# Lattice parameter a and transverse speed of sound for a set of crystals of the CsCl type

For 8 crystals of the CsCl type, the lattice parameter a and transverse speed of sound were calculated with LAMMPS 22 Jul 2025 at the MEAM level and are given in the table.

```
crystal   a (Å)  transverse speed of sound (km/s)
MnCo     2.8343                              1.98
FeCo     2.8587                              3.19
AlCo     2.8590                              4.26
AlNi     2.8771                              3.48
TiCo     2.9214                              3.94
TiNi     2.9676                              2.90
LiMg     3.4070                              3.31
YMg      3.7614                              2.51
```

Of all crystals in the table, AlCo has the highest transverse speed of sound, at 4.26 km/s. MnCo has the lowest, at 1.98 km/s. Comparing the transverse speed of sound with the lattice parameter a for these crystals gives no clear relation.